Each row gives the effective electron mass and minimum direct gap of one of 7 crystals of space group Pm, as calculated with RPBE in GPAW. The crystal structures were relaxed beforehand with PBE.

```
crystal,electron mass (mₑ),minimum direct gap (eV)
TaNb2VO10,2.19,1.71
Cs3KAg2Sb2,0.33,1.20
Cs3KAg2As2,0.32,1.03
Cs3KAg2Bi2,0.20,0.86
Al2In4AsP5,0.10,0.92
Ga3In4BN8,0.08,0.36
Ga2In4AsP5,0.05,0.46
```

The largest effective electron mass in the table belongs to TaNb2VO10 (2.19 mₑ), the smallest to Ga2In4AsP5 (0.05 mₑ). Where the effective electron mass is larger, the minimum direct gap is mostly larger too. Cs3KAg2Bi2 and Al2In4AsP5 do not fit. The effective electron mass is larger for Cs3KAg2Bi2 (0.20 mₑ against 0.10 mₑ), while the minimum direct gap of Cs3KAg2Bi2 is smaller (0.86 eV against 0.92 eV). Replacing one element by the next one down its group does not change the effective electron mass in one direction: Cs3KAg2As2 0.32 mₑ, Cs3KAg2Sb2 0.33 mₑ, Cs3KAg2Bi2 0.20 mₑ. Averaged over the 3 crystals that contain indium, the effective electron mass is 0.08 mₑ. For the remaining crystals it is 0.76 mₑ. Caution: not every crystal here is known to be makeable, and some exist only on paper.